We calculated the band gap and volume per atom of 19 crystals of space group R-3 with PBE. The runs were done in VASP 6.6.1. The table shows the results.

```
crystal        band gap (eV)  volume per atom (Å³)
LaMo6Se8               0.000                 21.34
BaCo2P2O8              0.000                 12.47
Y2MnAlO6               0.000                 10.94
K2LiOs2O6              0.000                 14.31
TlCuC2O6               0.000                 11.67
InCuC2O6               0.209                 10.94
Na2BiPO6               0.353                 11.24
GaCuC2O6               0.618                  9.91
Na2PtO6                0.931                 11.84
Na2Pb6BiSbO12          1.135                 16.23
Tl6SeO6                1.565                 19.39
TiSnO3                 1.569                 17.07
ZnSiCl6                2.214                 21.54
HfTeH2O6               2.612                  9.31
Sc4Zr2TiO12            3.040                 11.78
CaCdC2O6               3.373                 12.38
Ba2LaTaO6              3.653                 16.58
CaLa2SnO6              3.828                 15.00
LiPF6                  7.528                 11.77
```

Consider GaCuC2O6 0.618 eV, InCuC2O6 0.209 eV, TlCuC2O6 0.000 eV. One element goes down a group from each crystal to the next. The band gap falls every time. The volume per atom and the band gap show no clear relation in this table. Among the crystals, 16 contain oxygen. On average, their band gap is 1.430 eV. The remaining crystals average 3.247 eV. BaCo2P2O8 and CaCdC2O6 are close in volume per atom (12.47 Å³ and 12.38 Å³). They are far apart in band gap (0.000 eV and 3.373 eV).